The band gap, bulk modulus and transverse speed of sound of crystals that contain zinc

Here are 8 crystals that contain zinc with their band gap, bulk modulus and transverse speed of sound. Every value comes from a PBEsol calculation run in the unnamed code.

| crystal | structure | band gap (eV) | bulk modulus (GPa) | transverse speed of sound (km/s) |
|---|---|---|---|---|
| ZnCd5O6 | P31m | 0.0 | 110.22 | 1.7 |
| ZnSiSb2 | I-42d | 0.5 | 56.69 | 2.5 |
| Zn2CdO3 | Cmc2_1 | 0.2 | 130.84 | 2.2 |
| ZnCd2O3 | Cmc2_1 | 0.0 | 116.40 | 1.9 |
| Zn2GaPN4 | I-4 | 2.4 | 195.37 | 4.3 |
| ZnCuAgSnS4 | I-4 | 0.0 | 73.10 | 2.2 |
| ZnO | wurtzite | 0.7 | 144.85 | 2.7 |
| Zn2Si2SbAs3 | C2 | 0.6 | 69.45 | 2.9 |

Zn2GaPN4 has the highest transverse speed of sound in the table, at 4.3 km/s, and ZnCd5O6 the lowest, at 1.7 km/s. Here transverse speed of sound and band gap go hand in hand. Where the transverse speed of sound is higher, the band gap is usually larger too. Compare Zn2Si2SbAs3 with ZnO. Zn2Si2SbAs3 has a higher transverse speed of sound, 2.9 km/s against 2.7 km/s, and still its band gap, at 0.6 eV, is smaller than that of ZnO, at 0.7 eV. The 3 crystals that contain cadmium have a mean transverse speed of sound of 1.9 km/s, compared with 2.9 km/s for the rest.